**Values of minimum direct gaps in a set of crystals that contain silicon**

We calculated the minimum direct gaps of 8 crystals that contain silicon with HSEsol, using the unnamed code, and list them in the following table. Crystal structures were taken from earlier PBEsol relaxations. Unlike the calculated columns, the mean atomic mass comes from the formula.

| crystal | structure | minimum direct gap (eV) | mean atomic mass (u) |
|---|---|---|---|
| CdSiAs2 | I-42d | 1.41 | 73 |
| Zr2SiSnO8 | Cmm2 | 4.46 | 38 |
| TiSiN2O | Cc | 3.77 | 24 |
| SiC | wurtzite | 4.99 | 20 |
| Si3N4 | P31c | 6.07 | 20 |
| Si3N4 | I-43d | 5.60 | 20 |
| SiO2 | P3_221 | 7.88 | 20 |
| SiO2 | Pbcn | 7.68 | 20 |

In most cases, the larger the minimum direct gap, the lower the mean atomic mass. The trend does not hold for Zr2SiSnO8 and TiSiN2O, among others: Zr2SiSnO8 has the larger minimum direct gap of the two (4.46 eV against 3.77 eV) but a higher mean atomic mass (38 u against 24 u). Of all entries, SiO2 (P3_221) has the largest minimum direct gap, at 7.88 eV, and CdSiAs2 the smallest minimum direct gap, at 1.41 eV.